The table below collects the distance to the site's neighbours, maximum gap near the Fermi level and change in volume per atom of 6 point defects in crystals that contain oxygen, all of which were calculated with r2SCAN in VASP 6.6.1.

| crystal | crystal structure | defect | mean distance to neighbours (Å) | max. gap near the Fermi level (eV) | change in volume (%) |
|---|---|---|---|---|---|
| MgO | rock salt | 3.7% F | 2.2086 | 5.338 | 2.071 |
| Sc2TaNbO8 | P2 | Y-doped, cell of 24 atoms | 2.2462 | 4.186 | 2.239 |
| GaInO3 | P6_3/mmc | 16.7% Ge | 1.8828 | 1.854 | 1.167 |
| TiSi3O8 | P2/m | 12.5% N | 1.8275 | 1.393 | 1.841 |
| Mg2ZnCdS2O2 | Pm | 12.5% N | 2.0499 | 0.916 | 0.545 |
| InCu7O4 | C2/m | Zn-doped, cell of 24 atoms | 1.9446 | 0.472 | -0.818 |

- On the whole, crystals with a larger change in volume per atom also tend to have a larger maximum gap near the Fermi level, although the tendency is not without exceptions.
- Y-doped Sc2TaNbO8 runs against this tendency: its change in volume per atom of 2.239 % is larger than that of MgO with 3.7% F (2.071 %), yet its maximum gap near the Fermi level, 4.186 eV, is smaller than the 5.338 eV found for MgO with 3.7% F.
- The largest maximum gap near the Fermi level in the table is found for MgO with 3.7% F, namely 5.338 eV, and the smallest for Zn-doped InCu7O4, namely 0.472 eV.